The table lists the density of states near the Fermi level and change in volume per atom of 12 point defects in crystals that contain titanium, calculated with PBEsol in VASP 6.6.1.

| crystal | crystal structure | defect | DOS within 0.4 eV of the Fermi level (states/eV per atom) | change in volume (%) |
|---|---|---|---|---|
| TiMn2 | P6_3/mmc | 8.33% Hf | 1.29 | 0.9 |
| TiCo | CsCl type | Mg-doped, cell of 32 atoms | 1.00 | 0.1 |
| TiAl | P4/mmm | 25% Zr | 0.85 | 5.1 |
| TiVSi2 | Cmmm | Mn-doped, cell of 32 atoms | 0.72 | -0.5 |
| Ti3TaSi4 | Pmmm | 8.33% Zr | 0.59 | 1.3 |
| TiH2 | fluorite | F-doped, cell of 24 atoms | 0.53 | 4.2 |
| HfTi3CN | Amm2 | W-doped, cell of 24 atoms | 0.53 | -1.9 |
| Ti2NbN3 | I4/mmm | Ta-doped, cell of 30 atoms | 0.41 | 0.1 |
| TiN | rock salt | 3.7% Nb | 0.40 | 0.5 |
| ZrTiN2 | R-3m | 25% Hf | 0.36 | -0.5 |
| TiGe2 | Fddd | 12.5% Ta | 0.35 | 0.2 |
| Sc3TiN4 | Pm-3m | 8.33% Cd | 0.17 | 1.3 |

TiAl with 25% Zr has the largest change in volume per atom in the table (5.1 %), and W-doped HfTi3CN has the smallest change in volume per atom (-1.9 %). No consistent trend connects the densities of states near the Fermi level to the changes in volume per atom in this set. The mean change in volume per atom is -0.1 % among the 5 crystals that contain nitrogen and 1.6 % among the others.